# Calculation record: elastic constant C33, elastic constant C44 and Debye temperature of crystals of four elements

This table contains 12 crystals of four elements. For each, the elastic constant C33, elastic constant C44 and Debye temperature were calculated with MACE-MPA-0 in MACE.

```
crystal     structure  C33 (GPa)  C44 (GPa)  elastic Debye temperature (K)
Hf2TaNbC4      P4/mmm        647     188.73                          611.9
TaNbCrC3         P3m1        498     184.14                          631.2
HfTiVN3          P3m1        404     140.63                          585.4
KYCo2O6        P4/mmm        284      79.03                          503.3
Ba2TaInO6      P4/mmm        215      72.28                          439.9
CoNiIrSi6        I4mm        233      67.64                          386.9
Ti4In2CO        P-3m1        254      64.61                          433.1
La2ScAlO6         R-3        293      56.67                          490.7
YScBi2O6           R3        140      49.37                          337.6
LuYBiSb           R3m         84      45.02                          210.4
Ga3AsPN          P3m1        155      34.88                          332.6
Zn2Cd4Se5S       P3m1         89      13.77                          199.2
```

TaNbCrC3 shows the highest Debye temperature in the table, 631.2 K. The lowest Debye temperature, 199.2 K, belongs to Zn2Cd4Se5S. As a tendency, the crystals with the higher elastic constants C33 also have the higher Debye temperatures. The tendency does not hold for Hf2TaNbC4 compared with TaNbCrC3. Although the elastic constant C33 of Hf2TaNbC4 is higher, at 647 GPa against 498 GPa, its Debye temperature of 611.9 K is lower than the 631.2 K of TaNbCrC3. Averaged over the 3 crystals that contain tantalum, the Debye temperature is 561.0 K. For the remaining crystals it is 386.6 K.